Listed below are the electronic permittivity, effective hole mass and birefringence of 6 crystals of space group P6_3/mmc. All values were calculated with PBEsol in Quantum ESPRESSO 7.5.

```
crystal  electronic relative permittivity  hole mass (mₑ)  birefringence, extraordinary less ordinary index
Sc2SO2                                6.4            0.87                                             -0.02
C                                     5.8            0.48                                              0.04
YAuO2                                 5.7            0.79                                             -0.13
KLiTe                                 4.5            0.54                                             -0.01
AlInO3                                4.0            1.46                                             -0.06
YAlO3                                 3.8            1.17                                             -0.05
```

The effective hole mass ranges from 0.48 mₑ for C to 1.46 mₑ for AlInO3. Crystals with a higher birefringence tend to have a smaller effective hole mass. One exception is YAlO3, whose birefringence (-0.05) is higher than that of YAuO2 (-0.13) while its effective hole mass (1.17 mₑ) is larger than that of YAuO2 (0.79 mₑ).